Below are 12 crystals of space group C2. Their effective hole mass and minimum direct gap were calculated using LAK as implemented in VASP. The crystal structures had been relaxed beforehand with PBE.

| crystal | hole mass (mₑ) | minimum direct gap (eV) |
|---|---|---|
| SnSiO4 | 2.1 | 3.1 |
| MgHfSi2O7 | 2.7 | 5.5 |
| InB3O6 | 2.6 | 4.2 |
| ScB3O6 | 2.2 | 5.2 |
| TiSiO4 | 1.6 | 4.2 |
| Si3Pb2C5 | 0.6 | 2.5 |
| Y2TaNbO8 | 1.8 | 4.5 |
| LaB3O6 | 3.2 | 5.5 |
| Ge3Pb2C5 | 0.3 | 1.4 |
| Lu2TaNbO8 | 1.8 | 4.3 |
| Si2CO6 | 2.7 | 6.9 |
| SiGe3S8 | 0.9 | 2.6 |

In most cases a crystal with a larger minimum direct gap also has a larger effective hole mass. Compare Y2TaNbO8 and InB3O6: 4.5 eV against 4.2 eV for the minimum direct gap, but 1.8 mₑ against 2.6 mₑ for the effective hole mass, so the effective hole mass of Y2TaNbO8 is smaller despite its larger minimum direct gap. The effective hole mass ranges from 0.3 mₑ for Ge3Pb2C5 to 3.2 mₑ for LaB3O6.